The following table contains the Young's modulus, mean nearest-neighbour distance and transverse speed of sound of 15 crystals that contain tin. None of the values are measured. They were obtained from calculations with PET-OMat-S in UPET.

```
crystal              Young's modulus (GPa)  mean nearest-neighbour distance (Å)  transverse speed of sound (km/s)
SnSb2Te2Se2 (R-3m)                    44.3                                 2.97                             1.612
InPtSn (P-4m2)                        69.0                                 2.80                             1.557
Co2Sn3Pb (Fmm2)                      114.1                                 2.76                             2.137
Co2CuAg3Sn2 (P-4m2)                   67.8                                 2.73                             1.602
CuAgSnBi (Pmm2)                       35.3                                 2.71                             1.184
CdAg2SnTe3S (Cc)                      34.2                                 2.65                             1.512
Ni3Au3Sn2 (Pm)                        65.6                                 2.64                             1.343
Sn4Se3S5 (Cm)                         59.0                                 2.64                             2.269
Fe2CoSn (F-43m)                      173.6                                 2.59                             2.722
Cd2CuAg3Sn2Se8 (C2)                   40.9                                 2.57                             1.660
Co3Ni3Sn2 (Pmm2)                     141.7                                 2.55                             2.356
ZrWSn2Se4S4 (C2/m)                    44.8                                 2.55                             1.881
ZrSnS4 (P-4m2)                        58.2                                 2.53                             2.468
HfW2SnN4O4 (Cm)                      171.5                                 1.96                             2.877
Si2SnC3 (P3m1)                       310.6                                 1.93                             5.255
```

Among the crystals in the table, Si2SnC3 has the highest Young's modulus, at 310.6 GPa, and CdAg2SnTe3S the lowest, at 34.2 GPa. In general, the transverse speed of sound is higher where the Young's modulus is higher, with some exceptions. A case that does not fit is that of Ni3Au3Sn2 and Cd2CuAg3Sn2Se8. The Young's modulus is 65.6 GPa for Ni3Au3Sn2 and 40.9 GPa for Cd2CuAg3Sn2Se8, and the transverse speed of sound is 1.343 km/s and 1.660 km/s, so the crystal with the higher Young's modulus here has the lower transverse speed of sound. The mean Young's modulus is 44.5 GPa among the 4 crystals that contain silver and 113.9 GPa among those that do not.

Calculations of this kind do not show whether all of these crystals can be made, and some of them exist only on paper.